All values of lattice parameter b, effective electron mass, band gap and lattice parameter a in this table come from PBEsol calculations performed with VASP 6.6.1 on 10 crystals of space group Ama2.

\begin{tabular}{lrrrr}
\hline
crystal & b (Å) & electron mass (mₑ) & band gap (eV) & a (Å) \\
\hline
Zn2GaAgS4 & 7.670 & 0.13 & 0.36 & 7.617 \\
Ga2HgS4 & 7.718 & 0.21 & 0.64 & 7.693 \\
Mg2AlAgS4 & 7.832 & 0.23 & 1.36 & 7.898 \\
MgAg2GeS4 & 7.971 & 0.16 & 0.65 & 8.041 \\
MgZnSnSe4 & 8.147 & 0.15 & 1.13 & 8.117 \\
Zn2AlCuTe4 & 8.526 & 0.12 & 0.65 & 8.538 \\
SiO2 & 8.860 & 0.56 & 5.67 & 8.356 \\
ZnCdSiTe4 & 8.871 & 0.67 & 1.33 & 8.851 \\
Lu2ScTaO7 & 10.159 & 1.14 & 3.30 & 7.275 \\
Sr2SnS4 & 10.247 & 0.41 & 2.47 & 9.946 \\
\hline
\end{tabular}

There is a general tendency for the band gap to be larger where the effective electron mass is larger. Compared with MgZnSnSe4, Ga2HgS4 has a larger effective electron mass (0.21 mₑ vs. 0.15 mₑ) and still a smaller band gap (0.64 eV vs. 1.13 eV), contrary to the trend.